### Table of volume per atom and formation energy for crystals of 5 elements

This table collects calculated volume per atom and formation energy for 12 crystals of 5 elements. The method throughout is PET-OMat-S+D3(BJ), and the program is UPET 0.3.1. The mean atomic mass is given from the formula of each crystal. No calculation of the structure enters it.

```
crystal               volume per atom (Å³)  formation energy (eV/atom)  mean atomic mass (u)
Cs4ZrHfI7Br5 (P1)                   40.641                     -1.7383                116.07
Zn2CdHgTe2Se2 (Pmm2)                28.532                     -0.3760                107.11
Cd3HgTeSe2S (Cm)                    29.360                     -0.4200                106.93
ZnCd4HgSe5S (P1)                    27.151                     -0.5172                 95.21
Rb2GeSnIBr5 (Pmmm)                  37.337                     -1.3278                 88.87
Zn3CdTe2SeS (P3m1)                  26.023                     -0.4656                 84.35
AlGaIn2Se3S (P3m1)                  25.871                     -0.5425                 74.41
AlGaIn4Se3S3 (Cm)                   23.851                     -0.5646                 74.09
AlGaIn2As3P (Cm)                    24.823                     -0.2571                 72.76
Al3Ga3Sb3As2P (P31c)                25.200                     -0.2042                 69.68
Al7InSb4As2P2 (Cm)                  25.666                     -0.2115                 62.66
PtH12C12N2Cl4 (P-1)                 11.410                     -0.2452                 16.81
```

The volume per atom and the mean atomic mass tend to go together here. Where the volume per atom is larger, the mean atomic mass is mostly higher as well. One exception is Al7InSb4As2P2. Its volume per atom is larger than that of AlGaIn4Se3S3 (25.666 Å³ against 23.851 Å³), yet its mean atomic mass is lower (62.66 u against 74.09 u). Comparing Rb2GeSnIBr5 with Zn2CdHgTe2Se2 gives one more exception: Rb2GeSnIBr5 has a larger volume per atom, 37.337 Å³ against 28.532 Å³, yet a lower mean atomic mass, 88.87 u against 107.11 u.